**Crystals of space group Pna2_1: transverse speed of sound, shear modulus, formation energy and density**

I calculated the transverse speed of sound, shear modulus, formation energy and density of 6 crystals of space group Pna2_1 with MACE-MPA-0 in MACE, and the table below lists the results.

```
crystal  transverse speed of sound (km/s)  shear modulus (GPa)  formation energy (eV/atom)  density (g/cm³)
WMoC                                3.159                  128                     -0.1102             12.8
ZnHgSe2                             1.646                   18                     -0.4607              6.5
ScInO3                              3.614                   74                     -2.6506              5.7
TiZnO3                              3.567                   66                     -2.4721              5.2
ZnP2                                3.031                   32                     -0.2645              3.5
MgSiAs2                             2.607                   24                     -0.3083              3.5
```

The shear modulus and the transverse speed of sound tend to rise together in this table, although a few rows break the pattern. WMoC and ScInO3 do not fit the trend: shear modulus 128 GPa against 74 GPa, yet transverse speed of sound 3.159 km/s against 3.614 km/s, so the transverse speed of sound of WMoC is lower. The transverse speed of sound runs from 1.646 km/s for ZnHgSe2 up to 3.614 km/s for ScInO3.